Table of densities of states near the Fermi level for crystals that contain lithium

The table below lists the densities of states near the Fermi level of 6 crystals that contain lithium, calculated with r2SCAN+D3(BJ) in VASP. The crystal structures were relaxed beforehand with PBEsol. The chemical formula fixes the mean atomic mass, so this quantity requires no calculation.

```
crystal   structure  mean atomic mass (u)  DOS within 0.2 eV of the Fermi level (states/eV per atom)
LiAlSi       P4/nmm                 20.67                                                      0.091
Li2NF         P-6m2                 11.72                                                      0.105
LiAg2H6        P321                 25.41                                                      0.112
LiSb2          Cmcm                 83.49                                                      0.332
Li2CdAg       F-43m                 58.54                                                      0.345
Li2PbAsP       P4mm                 65.40                                                      0.378
```

Among these crystals, Li2PbAsP shows the highest density of states near the Fermi level (0.378 states/eV per atom), while LiAlSi shows the lowest (0.091 states/eV per atom). Across the table, the mean atomic mass is usually higher where the density of states near the Fermi level is higher. Compared with LiAlSi, Li2NF has a higher density of states near the Fermi level (0.105 states/eV per atom versus 0.091 states/eV per atom) but a lower mean atomic mass (11.72 u versus 20.67 u), contrary to the general pattern.